## Computed minimum optical phonon frequency, formation energy and maximum zone-centre phonon frequency without LO shift for crystals that contain barium

For 11 crystals that contain barium, the table gives the minimum optical phonon frequency, formation energy and maximum zone-centre phonon frequency without LO shift, all calculated in VASP at the LDA level.

| crystal | structure | min. optical phonon at Γ (cm⁻¹) | formation energy (eV/atom) | max. phonon at Γ, no LO shift (cm⁻¹) |
|---|---|---|---|---|
| Ba2ZrTiO6 | P4mm | -260.9 | -3.5953 | 716.5 |
| BaSrZr2O6 | Pmm2 | -105.3 | -3.6777 | 810.5 |
| BaCaTi2O6 | I-42m | -90.1 | -3.5166 | 799.0 |
| BaAu5 | P6/mmm | 50.9 | -0.4492 | 176.7 |
| Ba2I2O | Ibam | 52.2 | -2.5922 | 397.9 |
| BaSeS | Cc | 57.8 | -1.4582 | 332.0 |
| Ba2PCl | R-3m | 77.5 | -1.7872 | 223.9 |
| BaBiClO2 | Cmcm | 79.1 | -2.2920 | 560.8 |
| Ba2IrO4 | I4/mmm | 98.8 | -2.3226 | 649.9 |
| Ba2HfTiO6 | Amm2 | 99.8 | -3.6557 | 728.9 |
| Ba2TiSnO6 | Amm2 | 102.9 | -3.0645 | 698.9 |

The formation energy ranges from -3.6777 eV/atom for BaSrZr2O6 up to -0.4492 eV/atom for BaAu5. In most cases, the crystals with a higher formation energy show a lower maximum zone-centre phonon frequency without LO shift.

BaCaTi2O6 doesn't follow this tendency: its formation energy is higher than that of Ba2ZrTiO6 (-3.5166 eV/atom against -3.5953 eV/atom), yet its maximum zone-centre phonon frequency without LO shift is higher (799.0 cm⁻¹ against 716.5 cm⁻¹). For the 8 crystals that contain oxygen, the mean formation energy comes to -3.0896 eV/atom. The remaining crystals average -1.2315 eV/atom.

A negative frequency in this table stands for an imaginary one, so the structure is not stable in this form. Keep in mind that these results say nothing about whether each crystal can be made. Some are known only from calculations.